# Bulk modulus, longitudinal speed of sound, Poisson's ratio and minimum optical phonon frequency for crystals of three elements

We calculated the bulk modulus, longitudinal speed of sound, Poisson's ratio and minimum optical phonon frequency of 17 crystals of three elements at the PET-OMat-S level with UPET. The values are listed in the table below.

| crystal | structure | bulk modulus (GPa) | longitudinal speed of sound (km/s) | Poisson's ratio | min. optical phonon at Γ (cm⁻¹) |
|---|---|---|---|---|---|
| ZrSi5N8 | R-3m | 238.9 | 10.59 | 0.1926 | 103 |
| CrMoN2 | P6_3/mmc | 345.0 | 8.61 | 0.2677 | 106 |
| Fe3CoB4 | Pm | 263.8 | 8.02 | 0.2685 | 196 |
| MoSiC2 | R3m | 201.7 | 7.41 | 0.3519 | 142 |
| ZrAlC2 | R-3m | 178.3 | 7.21 | 0.3349 | 173 |
| Zr5SnN8 | F-43m | 185.9 | 7.04 | 0.3101 | 75 |
| NbAl6W | Cmmm | 132.1 | 6.56 | 0.2241 | 96 |
| CeHfN2 | P4/mmm | 195.5 | 5.64 | 0.2778 | 142 |
| Fe2Co3Ge | P-3m1 | 167.9 | 5.55 | 0.3134 | 86 |
| Pd5Pt3W4 | C2 | 240.9 | 4.72 | 0.3183 | 26 |
| Zn3TeS2 | I-4m2 | 56.8 | 4.46 | 0.2973 | 55 |
| Mg3Cu3As4 | P-43m | 63.9 | 4.33 | 0.3785 | 41 |
| NiCu5Sn2 | Pmm2 | 114.6 | 4.31 | 0.3439 | 77 |
| SrZn3Ga | I4mm | 45.7 | 3.56 | 0.3152 | 58 |
| Zn3Ga2Ag3 | Pmm2 | 71.3 | 3.46 | 0.3695 | 42 |
| NaAuCl2 | P4/mmm | 35.8 | 2.79 | 0.4366 | 35 |
| CdHg5S6 | C2 | 14.0 | 1.95 | 0.2312 | 29 |

The minimum optical phonon frequency ranges from 26 cm⁻¹ for Pd5Pt3W4 to 196 cm⁻¹ for Fe3CoB4. The longitudinal speed of sound and the minimum optical phonon frequency are positively correlated in this set, in that a higher longitudinal speed of sound usually goes together with a higher minimum optical phonon frequency. The trend does not hold for ZrSi5N8 and ZrAlC2. The longitudinal speed of sound is higher for ZrSi5N8 (10.59 km/s) than for ZrAlC2 (7.21 km/s), but the minimum optical phonon frequency of ZrSi5N8, 103 cm⁻¹, is lower than the 173 cm⁻¹ of ZrAlC2.